## Results for crystals of three elements: elastic constant C12, elastic constant C33 and elastic constant C13

Calculations with PET-OMAD-S+D3(BJ) in UPET gave the elastic constant C12, elastic constant C33 and elastic constant C13 of the 10 crystals of three elements shown below.

```
crystal          C12 (GPa)  C33 (GPa)  C13 (GPa)
Al2SeS (P-6m2)          32      52.09       13.3
W4Te3Se5 (P3m1)         36     102.54       24.4
GaInSb2 (P3m1)          36      95.85       29.0
AlGa4Sb5 (R3m)          36     101.58       29.8
ScSbSe3 (R3m)           20      79.19       30.0
GaInSb2 (P-4m2)         23      70.67       40.1
Ga2SbAs (P-4m2)         26      90.78       47.6
TiSi3C4 (R3m)          115     443.37       88.0
ScInN2 (P3m1)          130     162.00      112.6
ScInN2 (P4/mmm)         88     329.79      123.2
```

The elastic constant C12 and the elastic constant C33 broadly increase together across the table. Al2SeS and ScSbSe3 depart from this. Al2SeS has the higher elastic constant C12 (32 GPa against 20 GPa), yet its elastic constant C33 is lower (52.09 GPa against 79.19 GPa).